## Net spin moment per atom and density of states near the Fermi level in crystals that contain copper

Using AM05 as implemented in SIESTA 5.4.2, the net spin moment per atom and density of states near the Fermi level were computed for 9 crystals that contain copper. The table summarizes these values. The mean atomic mass is not a result of the calculations. It follows directly from the chemical formula.

```
crystal,net moment per atom (μB),mean atomic mass (u),DOS within 0.2 eV of the Fermi level (states/eV per atom)
TiCu (CsCl type),0.12,56,1.7
CoNiCu (C2),0.72,60,1.2
Ti2CoCu (P4mm),0.10,55,1.1
Co3Cu2 (C2/m),0.94,61,1.1
LiCuPt2O6 (R32),0.00,56,0.8
ZnCdCu2O4 (Pm),0.00,46,0.8
Zn3Cu2O5 (Imm2),0.00,40,0.7
Zn4CuO5 (I-4m2),0.00,41,0.5
K2FeCuH6 (P4/mmm),0.20,20,0.5
```

The mean atomic mass and the density of states near the Fermi level tend to rise together: most crystals with a higher mean atomic mass also have a higher density of states near the Fermi level. The comparison of Co3Cu2 with TiCu runs against this pattern. Although Co3Cu2 has a higher mean atomic mass (61 u versus 56 u), its density of states near the Fermi level of 1.1 states/eV per atom is lower than that of TiCu (1.7 states/eV per atom).